# Table of work function and maximum atomic spin moment for films with (001) faces

The table lists 12 films with (001) faces together with their work function and maximum atomic spin moment, as calculated with WC in SIESTA. For the geometry, we relied on structures relaxed earlier with PBEsol.

| crystal | crystal structure | film | work function (eV) | max. spin moment of an atom (μB) |
|---|---|---|---|---|
| CoCu(001) | P2/m | 18.2 Å | 4.998 | 1.7 |
| NiPd(001) | C2/m | 13.0 Å | 4.947 | 0.9 |
| MnS2(001) | Pa-3 | 10.9 Å | 4.843 | 3.0 |
| Fe2CoPt(001) | Cmcm | 8.1 Å | 4.757 | 3.1 |
| Ta2Fe7(001) | – | 13 Å, Ta at the surface | 4.438 | 2.4 |
| CoNi4(001) | C2/m | 10.5 Å | 4.431 | 1.7 |
| Fe7Mo2(001) | – | 13 Å, Mo at the surface | 4.354 | 2.5 |
| Fe2MoB4(001) | Immm | 12.5 Å | 4.311 | 1.8 |
| MnCu2Sn(001) | Cmcm | 8.6 Å | 4.306 | 4.0 |
| MnSi(001) | P2_13 | 8.9 Å | 4.181 | 2.9 |
| Fe(001) | – | 13 Å, Fe at the surface | 3.538 | 3.1 |
| Al3Fe2(001) | I4/mmm | 21.4 Å | 3.078 | 0.2 |

- Across these crystals, the work function does not follow the maximum atomic spin moment in any obvious direction.
- The maximum atomic spin moment ranges from 0.2 μB for Al3Fe2(001) up to 4.0 μB for MnCu2Sn(001).
- Splitting the table, we find a mean maximum atomic spin moment of 3.3 μB for the 3 crystals that contain manganese and 1.9 μB for the others.